I ran PBEsol calculations in VASP 6.6.1 on 6 crystals of space group P3m1, and the table below collects their mean nearest-neighbour distance and estimated Vickers hardness.

| crystal | mean nearest-neighbour distance (Å) | estimated Vickers hardness (GPa) |
|---|---|---|
| GaIn5SbAs5 | 2.611 | 3.9 |
| Ga3InSb2As2 | 2.558 | 4.6 |
| Al2Ga4Sb3As3 | 2.515 | 5.1 |
| AlGaBAs3 | 2.265 | 7.6 |
| Al2GaP2N | 2.152 | 7.8 |
| Ga2BAs3 | 2.259 | 7.9 |

Where the mean nearest-neighbour distance is larger, the estimated Vickers hardness is usually lower. I note an exception in Ga2BAs3 and Al2GaP2N. The mean nearest-neighbour distance is 2.259 Å for Ga2BAs3 and 2.152 Å for Al2GaP2N, and the estimated Vickers hardness is 7.9 GPa and 7.8 GPa, so the estimated Vickers hardness of Ga2BAs3 is higher. For mean nearest-neighbour distance, the range runs from 2.152 Å for Al2GaP2N up to 2.611 Å for GaIn5SbAs5.